None of the numbers in this table were measured. They are the Debye temperature, maximum zone-centre phonon frequency without LO shift and Young's modulus of 7 crystals that contain palladium, computed with SevenNet-0 in SevenNet.

```json
[
  {"crystal": "CoPdSi (Pm)", "elastic Debye temperature (K)": 325.1, "max. phonon at Γ, no LO shift (cm⁻¹)": 394.1, "Young's modulus (GPa)": 119},
  {"crystal": "PdRuSiGe (Pmn2_1)", "elastic Debye temperature (K)": 287.2, "max. phonon at Γ, no LO shift (cm⁻¹)": 298.4, "Young's modulus (GPa)": 105},
  {"crystal": "PdRuGe2 (P2_1)", "elastic Debye temperature (K)": 183.8, "max. phonon at Γ, no LO shift (cm⁻¹)": 244.5, "Young's modulus (GPa)": 49},
  {"crystal": "Ni2PdPt (C2/m)", "elastic Debye temperature (K)": 310.4, "max. phonon at Γ, no LO shift (cm⁻¹)": 242.5, "Young's modulus (GPa)": 171},
  {"crystal": "CoPdPt (P3m1)", "elastic Debye temperature (K)": 297.8, "max. phonon at Γ, no LO shift (cm⁻¹)": 231.9, "Young's modulus (GPa)": 174},
  {"crystal": "Fe7PdPt8 (Cmmm)", "elastic Debye temperature (K)": 260.1, "max. phonon at Γ, no LO shift (cm⁻¹)": 186.0, "Young's modulus (GPa)": 145},
  {"crystal": "YCdPd (P-62m)", "elastic Debye temperature (K)": 153.2, "max. phonon at Γ, no LO shift (cm⁻¹)": 134.3, "Young's modulus (GPa)": 35}
]
```

No crystal here exceeds CoPdSi in Debye temperature, which reaches 325.1 K, and none falls below YCdPd, at 153.2 K. Crystals with a higher Young's modulus tend to have a higher Debye temperature as well. One exception is CoPdPt. Its Young's modulus of 174 GPa is higher than the 119 GPa of CoPdSi, but its Debye temperature, at 297.8 K, is lower than that of CoPdSi, at 325.1 K.